Calculated band gaps for crystals that contain oxygen

Here are 8 crystals that contain oxygen with their band gaps. The values were calculated with LDA, using VASP. The structures were not relaxed with the same method. That step had been done with r2SCAN beforehand. I should add that the mean atomic mass was not calculated in the runs. You get it from the formula alone.

```
crystal	band gap (eV)	mean atomic mass (u)
TaNbH2O6 (R-3)	1.993	37.2
ZrHfPb2O6 (P4/mmm)	2.302	78.0
HfTiMo2O8 (P2/m)	0.000	45.5
V2O5 (Pmmn)	1.571	26.0
BaTi2PbO6 (Pmm2)	2.003	53.6
HfO2 (P2_1/c)	3.865	70.2
Ba2HfTiO6 (P4/mmm)	1.735	59.7
SnO2 (Pbca)	1.283	50.2
```

On the whole, the band gap goes up with the mean atomic mass: where the mean atomic mass is higher, the band gap is mostly larger too. The tendency does not hold for HfTiMo2O8 and V2O5. Although HfTiMo2O8 has a higher mean atomic mass (45.5 u against 26.0 u), its band gap (0.000 eV) is smaller than that of V2O5 (1.571 eV). Averaged over the 3 crystals that contain titanium, the band gap is 1.246 eV. For the remaining crystals the mean is 2.203 eV.